The values in the table were not taken from experiment but calculated with PBE in CP2K: they gave the formation energies of 8 crystals of space group P-6m2. Only the mean atomic mass was independent of the calculations, being fixed by the formula of each crystal.

| crystal | mean atomic mass (u) | formation energy (eV/atom) |
|---|---|---|
| Au2PdSn | 154.8 | 0.004 |
| Co3Ru3WMo | 95.0 | 0.004 |
| Tl3I2Br | 157.8 | −0.855 |
| TaNb4P5 | 70.7 | −1.001 |
| Nb5VN6 | 50.0 | −1.097 |
| Li2VZnO4 | 24.3 | −1.962 |
| Li2NbZnO4 | 29.5 | −1.999 |
| Li2TaZnO4 | 40.5 | −2.071 |

On the whole, the mean atomic mass was higher where the formation energy was higher. One exception was Li2VZnO4. Its formation energy of −1.962 eV/atom was higher than the −2.071 eV/atom of Li2TaZnO4, but its mean atomic mass of 24.3 u was lower than the 40.5 u of Li2TaZnO4.

Along the series Li2VZnO4 −1.962 eV/atom, Li2NbZnO4 −1.999 eV/atom, Li2TaZnO4 −2.071 eV/atom, where one element moved down its group, the formation energy dropped steadily. For the 3 entries that contain oxygen, the mean formation energy came to −2.011 eV/atom, whereas the other entries gave −0.589 eV/atom.